The table below covers 10 point defects in crystals that contain tungsten. For each one it gives the substitution energy, change in volume per atom and distance to the site's neighbours as I computed them with PBE+D3(BJ) in VASP.

```json
[
  {"crystal": "WMoTe2S2", "crystal structure": "P3m1", "defect": "P-doped, cell of 36 atoms", "substitution energy (eV)": -0.09, "change in volume (%)": -1.637, "mean distance to neighbours (Å)": 2.45},
  {"crystal": "WMoSe4", "crystal structure": "P-6m2", "defect": "V-doped, −1.2% biaxial strain in the (0001) plane, cell of 24 atoms", "substitution energy (eV)": 0.14, "change in volume (%)": -0.974, "mean distance to neighbours (Å)": 2.47},
  {"crystal": "NbW2MoSe8", "crystal structure": "P-6m2", "defect": "Br-doped, cell of 36 atoms", "substitution energy (eV)": 0.86, "change in volume (%)": -0.531, "mean distance to neighbours (Å)": 2.63},
  {"crystal": "Ta2W2TeSe7", "crystal structure": "Cm", "defect": "Cl-doped, cell of 24 atoms", "substitution energy (eV)": -0.49, "change in volume (%)": -0.333, "mean distance to neighbours (Å)": 2.52},
  {"crystal": "TaWS4", "crystal structure": "P-6m2", "defect": "Nb-doped, +1% biaxial strain in the (0001) plane, cell of 24 atoms", "substitution energy (eV)": -0.01, "change in volume (%)": -0.087, "mean distance to neighbours (Å)": 2.46},
  {"crystal": "WMoSe2S2", "crystal structure": "P3m1", "defect": "I-doped, cell of 36 atoms", "substitution energy (eV)": 1.44, "change in volume (%)": 1.035, "mean distance to neighbours (Å)": 2.75},
  {"crystal": "W2Mo2SeS7", "crystal structure": "P3m1", "defect": "Bi-doped, cell of 48 atoms", "substitution energy (eV)": 2.12, "change in volume (%)": 1.065, "mean distance to neighbours (Å)": 2.87},
  {"crystal": "WMoSe3S", "crystal structure": "P3m1", "defect": "Ga-doped, cell of 36 atoms", "substitution energy (eV)": 3.76, "change in volume (%)": 1.201, "mean distance to neighbours (Å)": 2.57},
  {"crystal": "NbWSe2S2", "crystal structure": "P-6m2", "defect": "Te-doped, cell of 24 atoms", "substitution energy (eV)": 0.76, "change in volume (%)": 1.346, "mean distance to neighbours (Å)": 2.71},
  {"crystal": "W4Se7S", "crystal structure": "P3m1", "defect": "In-doped, cell of 36 atoms", "substitution energy (eV)": 4.05, "change in volume (%)": 2.202, "mean distance to neighbours (Å)": 2.72}
]
```

In-doped W4Se7S has the largest change in volume per atom in the table at 2.202 %, and P-doped WMoTe2S2 has the smallest change in volume per atom at -1.637 %. The change in volume per atom and the substitution energy follow each other fairly well: a larger change in volume per atom mostly means a higher substitution energy, with some exceptions.

It doesn't hold for every pair. For Cl-doped Ta2W2TeSe7 I get a change in volume per atom of -0.333 % and a substitution energy of -0.49 eV, for V-doped WMoSe4 a change in volume per atom of -0.974 % and a substitution energy of 0.14 eV, so Cl-doped Ta2W2TeSe7 has the larger change in volume per atom but its substitution energy is lower. The mean change in volume per atom is 0.732 % among the 7 crystals that contain sulfur, against -0.613 % among those that don't.

The defects are neutral, and their energies refer to atoms exchanged with the pure elements.